Films that contain germanium, calculated surface energy, ionisation energy and mean nearest-neighbour distance

Below are 14 films that contain germanium with their surface energy, ionisation energy and mean nearest-neighbour distance. All values were calculated with PBEsol using VASP 6.6.1.

| crystal | crystal structure | film | surface energy (J/m²) | ionisation energy (eV) | mean nearest-neighbour distance (Å) |
|---|---|---|---|---|---|
| GeSnSb2Te3Se2(010) | Cm | 11.8 Å | 0.21 | 4.57 | 2.712 |
| Ge4SnTe4S(11-20) | R3m | 6.3 Å | 0.44 | 4.71 | 2.630 |
| Zn2GeSn2O8(100) | C2/m | 15.6 Å | 0.28 | 7.31 | 1.943 |
| BaGeO3(001) | P2_12_12_1 | 12.8 Å | 0.38 | 5.30 | 1.923 |
| Y2HfGeO7(010) | Cm | 13.9 Å | 1.25 | 5.68 | 1.906 |
| MgGeO2(001) | Pnma | 15.1 Å | 0.53 | 5.32 | 1.900 |
| GeSnO4(100) | Pmn2_1 | 9.2 Å | 1.71 | 6.69 | 1.893 |
| GeTe2O6(010) | P2_1/c | 13.7 Å | 0.80 | 6.80 | 1.892 |
| ZnGeN2(010) | P2_1/c | 15.9 Å | 1.42 | 5.87 | 1.873 |
| ZrGeO4(001) | I4_1/a | 5.3 Å | 1.06 | 7.41 | 1.834 |
| MgGeN2(100) | Pna2_1 | 5.5 Å | 1.65 | 4.98 | 1.825 |
| GeO2(001) | rutile | 4.3 Å | 2.40 | 6.88 | 1.781 |
| SiGeN2O(010) | Cm | 8.9 Å | 1.94 | 6.58 | 1.691 |
| SiGeO4(001) | C2 | 19.0 Å | 1.27 | 8.13 | 1.650 |

On the whole, as surface energy rises, mean nearest-neighbour distance falls, with some departures. GeSnO4(100) and ZrGeO4(001) do not fit. The surface energy is higher for GeSnO4(100) (1.71 J/m² against 1.06 J/m²), while the mean nearest-neighbour distance of GeSnO4(100) is larger (1.893 Å against 1.834 Å). Averaged over the 3 crystals that contain tellurium, the surface energy is 0.48 J/m². For the remaining crystals it is 1.26 J/m². Of all entries, GeO2(001) has the highest surface energy, at 2.40 J/m², and GeSnSb2Te3Se2(010) the lowest, at 0.21 J/m².